Below are the mean nearest-neighbour distance and band gap of 10 crystals that contain rubidium. They were calculated with PBE+D3(BJ). The program was GPAW. The mean atomic mass is fixed by the composition. It was not calculated.

```
crystal     structure  mean atomic mass (u)  mean nearest-neighbour distance (Å)  band gap (eV)
Rb5PH2         P4/mmm                  57.5                               2.9083            0.4
Rb5PI2         P4/mmm                  89.0                               3.5425            0.5
Rb2Sn2O3         R-3m                  65.2                               2.3513            1.1
Rb2HgF4        I4/mmm                  63.9                               2.4001            2.0
RbH         rock salt                  43.2                               2.9669            2.9
Rb2CaH2Cl2     P4/mmm                  40.6                               2.6739            3.7
Cs2RbI3        I4/mmm                 122.0                               3.7450            3.9
RbBr        rock salt                  82.7                               3.4440            4.3
RbCl        rock salt                  60.5                               3.2916            5.0
RbClO4          F-43m                  30.8                               1.7652            5.3
```

Crystals with a higher mean atomic mass mostly have a larger mean nearest-neighbour distance as well. Rb2Sn2O3 and RbH go against this tendency. The mean atomic mass of Rb2Sn2O3 is higher, at 65.2 u against 43.2 u. Yet its mean nearest-neighbour distance is smaller, at 2.3513 Å against 2.9669 Å.

The comparison of Rb2HgF4 with Rb5PH2 also runs against the tendency. The mean atomic mass is 63.9 u for Rb2HgF4 and 57.5 u for Rb5PH2, so it is higher for Rb2HgF4. The mean nearest-neighbour distance is 2.4001 Å for Rb2HgF4 and 2.9083 Å for Rb5PH2, so it is smaller for Rb2HgF4. Among these crystals, the mean nearest-neighbour distance is largest for Cs2RbI3 (3.7450 Å). It is smallest for RbClO4 (1.7652 Å).

The band gaps from PBE+D3(BJ) tend to be smaller than measured ones.